The table below lists the mean nearest-neighbour distance and surface energy of 10 films that contain tin, all calculated with PET-MAD-S 1.6+D3(BJ) in UPET.

| crystal | crystal structure | film | mean nearest-neighbour distance (Å) | surface energy (J/m²) |
|---|---|---|---|---|
| Mg2SiSnN4(100) | I-4 | 7.1 Å | 1.85 | 3.4 |
| SnO2(001) | rutile | 6.4 Å | 1.98 | 2.2 |
| Zr2AuIrSn2(11-20) | R3m | 6.8 Å | 2.69 | 2.0 |
| GeSnO4(100) | Cmmm | 9.7 Å | 1.90 | 1.6 |
| MoSn2(0001) | P6_222 | 7.4 Å | 2.84 | 1.5 |
| NaSnN(11-20) | P6_3mc | 8.3 Å | 2.17 | 1.0 |
| CdSnAs2(110) | I-42d | 6.5 Å | 2.59 | 0.7 |
| CsRbSnF6(11-20) | P3m1 | 9.3 Å | 2.17 | 0.4 |
| Cs2SnBr6(111) | Fm-3m | 6.2 Å | 2.87 | 0.2 |
| Cs2SnI6(111) | Fm-3m | 6.7 Å | 3.11 | 0.1 |

There is a general tendency for a higher surface energy to come with a smaller mean nearest-neighbour distance, with some exceptions. Compare MoSn2(0001) with CsRbSnF6(11-20): the surface energy is higher for MoSn2(0001) (1.5 J/m² against 0.4 J/m²), while the mean nearest-neighbour distance is larger (2.84 Å against 2.17 Å). The largest mean nearest-neighbour distance belongs to Cs2SnI6(111) and the smallest mean nearest-neighbour distance to Mg2SiSnN4(100), with 3.11 Å and 1.85 Å respectively.